We look at 10 crystals that contain zinc. Their volume per atom and band gap were calculated with r2SCAN. The code was VASP 6.6.1. Note on the mass column: it is taken from the formula, not from the calculations.

```json
[
  {"crystal": "ZnSiPb (P6_3/mmc)", "volume per atom (Å³)": 21.54, "band gap (eV)": 0.000, "mean atomic mass (u)": 100.2},
  {"crystal": "MgZn2Te3 (P-3m1)", "volume per atom (Å³)": 24.51, "band gap (eV)": 0.000, "mean atomic mass (u)": 89.6},
  {"crystal": "La2Zn6Ge2Sn (Amm2)", "volume per atom (Å³)": 20.08, "band gap (eV)": 0.000, "mean atomic mass (u)": 84.9},
  {"crystal": "ZnHgSb (P4/nmm)", "volume per atom (Å³)": 25.94, "band gap (eV)": 0.000, "mean atomic mass (u)": 129.2},
  {"crystal": "ZnHgTeSe (R3m)", "volume per atom (Å³)": 28.96, "band gap (eV)": 0.000, "mean atomic mass (u)": 118.1},
  {"crystal": "MgZn4CdO6 (P2/m)", "volume per atom (Å³)": 10.30, "band gap (eV)": 1.275, "mean atomic mass (u)": 41.2},
  {"crystal": "Zn4Te3Se (P-43m)", "volume per atom (Å³)": 27.06, "band gap (eV)": 1.574, "mean atomic mass (u)": 90.4},
  {"crystal": "Mg2ZnCdS4 (C2/m)", "volume per atom (Å³)": 17.96, "band gap (eV)": 1.823, "mean atomic mass (u)": 44.3},
  {"crystal": "MgZnO2 (Pmm2)", "volume per atom (Å³)": 11.83, "band gap (eV)": 2.061, "mean atomic mass (u)": 30.4},
  {"crystal": "ZrZnN2 (P3m1)", "volume per atom (Å³)": 12.31, "band gap (eV)": 2.479, "mean atomic mass (u)": 46.2}
]
```

As a rule, a larger band gap comes with a lower mean atomic mass. The rule is not strict. Compare Zn4Te3Se with La2Zn6Ge2Sn. Zn4Te3Se has the larger band gap: 1.574 eV against 0.000 eV. Its mean atomic mass is higher, though: 90.4 u against 84.9 u. Not all of these crystals need to exist in practice. Calculations like these do not settle that, and some are only on paper.